## Results for crystals of space group Cm: band gap and effective hole mass

Computed values of the band gap and effective hole mass are given for 6 crystals of space group Cm. We used PBEsol within SIESTA. We used structures relaxed previously with LDA. The mean atomic mass follows from the composition. It is not an output of the calculations.

```
crystal       mean atomic mass (u)  band gap (eV)  hole mass (mₑ)
Sc2GaPO7                        28           4.59             2.7
LaYSc2O6                        41           3.18             1.8
AlGa4InN6                       42           1.77             0.5
Cs2Pb2Br3Cl3                   103           1.60             0.2
AlGa4As5                        68           0.98             0.1
Cd6TeSe5                       100           0.54             0.2
```

The band gap reaches its maximum of 4.59 eV for Sc2GaPO7. Its minimum, 0.54 eV, belongs to Cd6TeSe5. We observe a positive trend between the band gap and the effective hole mass. Exceptions may occur. AlGa4As5 and Cd6TeSe5 form an exception. AlGa4As5 leads in band gap, with 0.98 eV against 0.54 eV. Its effective hole mass is smaller nonetheless, with 0.1 mₑ against 0.2 mₑ.